Runs with PBE in GPAW 26.7.0 give the formation energy, mean nearest-neighbour distance and density of 7 crystals of four elements shown below. The mean atomic mass is not a calculated result. It follows from the formula.

\begin{tabular}{lrrrr}
\hline
crystal & formation energy (eV/atom) & mean atomic mass (u) & mean nearest-neighbour distance (Å) & density (g/cm³) \\
\hline
RbTeSeO6 (Imma) & -0.94 & 43.11 & 2.059 & 4.921 \\
HfTi2VSi8 (C222) & -0.50 & 45.82 & 2.530 & 5.287 \\
AlCo2CuO4 (C2/m) & -0.98 & 34.05 & 1.903 & 5.462 \\
Ti2TaVSi8 (C222) & -0.51 & 46.03 & 2.521 & 5.463 \\
Ti3VWSi3 (P6\_322) & -0.67 & 57.83 & 2.546 & 6.455 \\
ZrHfNb2O8 (P422) & -2.88 & 48.63 & 2.011 & 7.244 \\
Co2Pt2SiGe3 (Pm) & -0.39 & 94.25 & 2.399 & 10.610 \\
\hline
\end{tabular}

At the top in density stands Co2Pt2SiGe3 with 10.610 g/cm³, at the bottom RbTeSeO6 with 4.921 g/cm³. A higher density mostly goes with a higher mean atomic mass. Compare AlCo2CuO4 with RbTeSeO6: the density of AlCo2CuO4 is higher at 5.462 g/cm³ (against 4.921 g/cm³), but its mean atomic mass of 34.05 u is lower than the 43.11 u of RbTeSeO6. The volume per atom explains why RbTeSeO6 is less dense than AlCo2CuO4 despite its heavier atoms. It reaches 14.550 Å³ for RbTeSeO6 and only 10.351 Å³ for AlCo2CuO4. Density is mean atomic mass divided by this volume, so the volume difference decides the result.